Crystals of two elements: minimum optical phonon frequency, formation energy and estimated Vickers hardness

Listed here are 11 crystals of two elements together with their minimum optical phonon frequency, formation energy and estimated Vickers hardness, each calculated with PET-MAD-S 1.6 in UPET 0.3.1.

| crystal | min. optical phonon at Γ (cm⁻¹) | formation energy (eV/atom) | estimated Vickers hardness (GPa) |
|---|---|---|---|
| SiC (P6_3mc) | 191.0 | -0.341 | 26 |
| Ge5C3 (P-43m) | 150.0 | 0.592 | 14 |
| Ge3C (P-4m2) | 123.6 | 0.517 | 9 |
| Si9Ge (Cm) | 110.1 | 0.000 | 8 |
| Ge3N4 (P6_3/m) | 105.9 | -0.190 | 12 |
| Ge3C (P3m1) | 92.8 | 0.560 | 9 |
| Sn5C3 (P-43m) | 76.3 | 0.945 | 6 |
| Si7Ge3 (R3m) | 60.9 | 0.005 | 8 |
| Ge9C (R3m) | 48.6 | 0.271 | 7 |
| Si9Ge5 (R3m) | 45.6 | 0.005 | 8 |
| Ge9Sn (R3m) | 36.9 | 0.027 | 5 |

The estimated Vickers hardness ranges from 5 GPa for Ge9Sn to 26 GPa for SiC. A higher estimated Vickers hardness generally goes together with a higher minimum optical phonon frequency in this table. The tendency does not hold for Si9Ge5 and Sn5C3. Although the estimated Vickers hardness of Si9Ge5 is higher (8 GPa, compared with 6 GPa), its minimum optical phonon frequency of 45.6 cm⁻¹ is lower than the 76.3 cm⁻¹ of Sn5C3.